Computed elastic constant C33, elastic constant C13, elastic constant C12 and mean nearest-neighbour distance of selected crystals of space group R3

For this report I calculated the elastic constant C33, elastic constant C13, elastic constant C12 and mean nearest-neighbour distance of 7 crystals of space group R3, using PET-OMat-S in UPET, and the results are gathered in the table below.

```
crystal    C33 (GPa)  C13 (GPa)  C12 (GPa)  mean nearest-neighbour distance (Å)
V3Al3As8        63.4       40.7      41.36                               2.4750
HfFe2PbO6      176.2       75.8     120.82                               2.0502
V3NiSi4        257.4      115.5     116.04                               2.3891
Al3GaS6        162.5       52.5      66.07                               2.4003
Si5SnC6        466.6       48.1      99.89                               1.9155
TiFe2PbO6      211.0       87.8     123.71                               2.0170
ZrFe2PbO6      177.4       74.4     122.57                               2.0563
```

The mean nearest-neighbour distance is largest for V3Al3As8, at 2.4750 Å, and smallest for Si5SnC6, at 1.9155 Å. In most cases a larger mean nearest-neighbour distance goes with a lower elastic constant C33. V3NiSi4 and HfFe2PbO6 are a case where the tendency fails, since V3NiSi4 has the larger mean nearest-neighbour distance (2.3891 Å compared with 2.0502 Å) but an elastic constant C33 that is higher (257.4 GPa compared with 176.2 GPa). Along TiFe2PbO6 2.0170 Å, ZrFe2PbO6 2.0563 Å, HfFe2PbO6 2.0502 Å the mean nearest-neighbour distance does not follow a single direction.